## Mean nearest-neighbour distance and band gap of films that contain tellurium, calculated

We calculated mean nearest-neighbour distance and band gap for 10 films that contain tellurium. The runs used PBEsol in CP2K. Results are in the table.

```
crystal,crystal structure,film,mean nearest-neighbour distance (Å),band gap (eV)
GeSnTe2(100),–,"12 Å, Sn at the surface",2.9574,0.00
PbTe(001),rock salt,9.8 Å,3.1771,0.65
Sc2GeTe4(100),I-4m2,8.9 Å,2.8056,0.53
Ge4SnTe2S3(11-20),R3m,6.0 Å,2.5162,0.61
GePbTe2(100),–,"12 Å, Pb at the surface",3.0141,0.29
CdPbTe2(11-20),R-3m,6.6 Å,2.9422,0.00
PtTeSe(11-20),P3m1,5.9 Å,2.5238,0.00
RuTe2(001),Pa-3,6.4 Å,2.5940,0.25
Pb4TeSe2S(100),C2/m,21.3 Å,2.9331,0.57
NiCuTe2(10-10),–,"7 Å, Te at the surface",2.5838,0.00
```

Knowing the band gap of a crystal in this table does not help predict its mean nearest-neighbour distance.